Minimum optical phonon frequency and formation energy in a set of crystals of two elements

For 10 crystals of two elements, the minimum optical phonon frequency and formation energy given below were calculated with MACE-MPA-0 using MACE 0.3.16.

```
crystal              min. optical phonon at Γ (cm⁻¹)  formation energy (eV/atom)
NbC (P6_3/mmc)                                 155.2                      -0.416
V2Co (antifluorite)                            146.7                       0.341
ZnFe5 (Cmmm)                                    96.5                       0.039
TaP (NiAs type)                                 92.6                      -0.854
Ti2Nb5 (C2/m)                                   62.8                       0.009
AuPt (R-3m)                                     60.6                       0.035
CuO (wurtzite)                                  58.0                      -0.571
Ba3Ni (Cmmm)                                    44.4                       0.057
Fe5Pt3 (Im-3m)                                 -35.2                      -0.098
Li2Ta (Cmmm)                                  -104.7                       0.397
```

NbC has the highest minimum optical phonon frequency in the table, 155.2 cm⁻¹, and Li2Ta the lowest, -104.7 cm⁻¹. Knowing the formation energy of a crystal in this table says little about its minimum optical phonon frequency.

The phonon table lists imaginary frequencies as negative values. Where such values appear, the structure cannot be stable in the form used for the calculation.